All values in the table are calculated results: the density of states near the Fermi level and work function of 11 films with (111) faces, obtained with PBE in Quantum ESPRESSO. We did not relax the structures in this step. They had already been relaxed with PBEsol.

\begin{tabular}{lrrrr}
\hline
crystal & crystal structure & film & DOS within 0.2 eV of the Fermi level (states/eV per atom) & work function (eV) \\
\hline
PdRu3(111) & Cu3Au type & 17.5 Å & 1.242 & 5.026 \\
Ir(111) & fcc & 19.9 Å & 1.053 & 5.471 \\
Au(111) & fcc & 14.2 Å & 0.292 & 5.196 \\
LaIn3(111) & – & 8 Å, In at the surface & 0.889 & 3.469 \\
NiSi2(111) & – & 12 Å, Si at the surface & 0.303 & 4.549 \\
Al3Ag(111) & Cu3Au type & 11.6 Å & 0.427 & 3.990 \\
Rh2P(111) & antifluorite & 9.5 Å & 0.434 & 4.516 \\
CoSi2(111) & – & 9 Å, Si at the surface & 0.654 & 5.170 \\
In2Cu3(111) & – & 10 Å, In at the surface & 0.292 & 3.123 \\
Ta(111) & bcc & 7.6 Å & 1.192 & 3.777 \\
Ni(111) & fcc & 18.0 Å & 1.664 & 5.092 \\
\hline
\end{tabular}

Ir(111) comes out with the largest work function in the table, 5.471 eV, while In2Cu3(111) has the smallest, 3.123 eV. Comparing the density of states near the Fermi level with the work function does not show a clear pattern for these crystals.